Calculations with PBE in Quantum ESPRESSO 7.5 gave the maximum shift of a host atom and gap between filled and empty levels shown here. The set covers 10 point defects in crystals that contain sulfur.

| crystal | crystal structure | defect | max. shift of a host atom (Å) | gap between filled and empty levels (eV) |
|---|---|---|---|---|
| Cd4HgS5 | R3m | S vacancy (site 4 of 5), cell of 29 atoms | 1.44 | 1.36 |
| MgHgS2 | R3m | S vacancy (next to 3 Hg and 1 Mg), cell of 27 atoms | 0.64 | 1.32 |
| Zn2SeS | P-4m2 | Se-on-S antisite, +3% biaxial strain in the (001) plane, cell of 32 atoms | 0.09 | 1.27 |
| LiCrSeS | R3m | S-on-Se antisite, cell of 28 atoms | 0.09 | 0.95 |
| ZnCdSeS | Pmm2 | Cd interstitial, cell of 33 atoms | 0.30 | 0.76 |
| WS2 | – | W-on-S antisite, sheet, cell of 36 atoms | 0.10 | 0.20 |
| TiSn3S8 | R-3m | H interstitial, cell of 25 atoms | 0.26 | 0.00 |
| ZrHf2S6 | – | S vacancy (next to 2 Hf and 1 Zr), sheet, cell of 26 atoms | 0.34 | 0.00 |
| ZrSeS | Imma | S vacancy, cell of 23 atoms | 0.40 | 0.00 |
| ZnHgS2 | P3m1 | Hg vacancy (site 3 of 3), cell of 35 atoms | 0.27 | 0.00 |

Split the table by whether the crystals contain mercury. The 3 that do have a mean maximum shift of a host atom of 0.78 Å. The others have 0.23 Å. The maximum shift of a host atom gives no useful guide to the gap between filled and empty levels for these crystals.